# Calculated maximum shift of a host atom and outward shift of the neighbours of point defects in crystals that contain germanium

The table lists the maximum shift of a host atom and outward shift of the neighbours of 13 point defects in crystals that contain germanium, calculated with PET-MAD-S 1.6 in UPET 0.3.1.

```
crystal	crystal structure	defect	max. shift of a host atom (Å)	mean outward shift of neighbours (Å)
Si2Ge5C5	Pm	C vacancy (site 5 of 5), cell of 23 atoms	0.472	0.47
Ge3C	P6_3mc	Ge vacancy (next to 1 C), cell of 31 atoms	0.452	0.19
Si4GeSn3	R3m	Sn-on-Si antisite (next to 4 Si), cell of 32 atoms	0.159	0.15
Ge3SnTe3Se	P1	Ge vacancy (site 3 of 3), −1% biaxial strain in the (001) plane, cell of 31 atoms	0.244	0.07
Ge2SiN4	Imma	Ge-on-Si antisite, cell of 28 atoms	0.080	0.07
WSiGe	I4mm	Ge-on-Si antisite, −1% biaxial strain in the (001) plane, cell of 27 atoms	0.023	0.02
BaSrGe2O6	P4/mmm	Ge-on-Sr antisite, cell of 40 atoms	0.134	0.00
Ba2SiGe	Amm2	Ba vacancy (next to 8 Ba, 4 Ge and 3 Si), cell of 27 atoms	0.192	-0.03
Si3Ge4Sn	P-43m	Si-on-Ge antisite, cell of 32 atoms	0.047	-0.04
Ge2SnPb2C	P3m1	Ge-on-Sn antisite, cell of 24 atoms	0.163	-0.16
Si3Ge2	Imm2	Si vacancy (site 5 of 6), cell of 29 atoms	0.281	-0.25
SiGe	zinc blende	Ge vacancy, cell of 31 atoms	0.362	-0.36
Ge3Sn	P3m1	Sn vacancy (site 2 of 2), cell of 31 atoms	0.563	-0.50
```

The outward shift of the neighbours of the C vacancy in Si2Ge5C5, 0.47 Å, is the largest in the table, and that of the Sn vacancy in Ge3Sn, -0.50 Å, is the smallest. Across these crystals, the outward shift of the neighbours gives no clear indication of the maximum shift of a host atom. The mean outward shift of the neighbours is 0.17 Å for the 3 crystals that contain carbon and -0.09 Å for all others.